The following table collects calculated values of the ionisation energy, band gap and mean nearest-neighbour distance for 18 films that contain magnesium. Each value was obtained with PBEsol, as implemented in Quantum ESPRESSO 7.5.

| crystal | crystal structure | film | ionisation energy (eV) | band gap (eV) | mean nearest-neighbour distance (Å) |
|---|---|---|---|---|---|
| Mg2Sn(111) | antifluorite | 15.6 Å | 3.4 | 0.2 | 2.88 |
| MgZnCdTe3(10-10) | P6_3mc | 7.7 Å | 5.4 | 1.7 | 2.68 |
| Mg2AsI(11-20) | P3m1 | 8.2 Å | 4.9 | 1.2 | 2.64 |
| MgS(001) | rock salt | 7.8 Å | 5.6 | 2.7 | 2.54 |
| MgSe(110) | zinc blende | 12.6 Å | 6.3 | 2.7 | 2.53 |
| MgZn2Te2Se(010) | Imm2 | 4.3 Å | 5.4 | 1.8 | 2.51 |
| MgZn2Se3(010) | Imm2 | 6.1 Å | 6.1 | 2.1 | 2.41 |
| Mg3Br4F2(100) | I4/mmm | 3.9 Å | 6.8 | 2.6 | 2.24 |
| Mg2CdO3(010) | Immm | 6.7 Å | 5.1 | 1.9 | 2.15 |
| Mg2ZnCdO4(11-20) | R-3m | 7.7 Å | 4.7 | 0.5 | 2.07 |
| MgO(10-10) | P6_3/mmc | 12.1 Å | 5.3 | 3.1 | 2.00 |
| Mg3ZnO4(010) | C2/m | 6.0 Å | 4.8 | 1.6 | 1.99 |
| La2MgTiO6(010) | P2_1/c | 5.6 Å | 5.2 | 3.3 | 1.99 |
| MgTiIn2N4(11-20) | P-6m2 | 3.5 Å | 4.2 | 0.7 | 1.97 |
| MgScGaO4(11-20) | R3m | 8.2 Å | 5.7 | 3.1 | 1.93 |
| MgZn2O3(11-20) | P3m1 | 6.5 Å | 5.8 | 1.8 | 1.90 |
| MgGeN2(11-20) | R3m | 4.8 Å | 5.2 | 0.7 | 1.84 |
| MgSiO3(100) | C2/m | 10.3 Å | 6.5 | 3.2 | 1.77 |

The ionisation energy ranges from 3.4 eV for Mg2Sn(111) to 6.8 eV for Mg3Br4F2(100). In general, the ionisation energy rises with the band gap, though not in every case.

The tendency does not hold for La2MgTiO6(010) and MgZn2Se3(010): La2MgTiO6(010) has the larger band gap, 3.3 eV against 2.1 eV, but a lower ionisation energy, 5.2 eV against 6.1 eV. MgO(10-10) and MgZn2O3(11-20) form a second exception. MgO(10-10) has the larger band gap of the two, at 3.1 eV against 1.8 eV. Its ionisation energy, however, is lower than that of MgZn2O3(11-20), at 5.3 eV against 5.8 eV.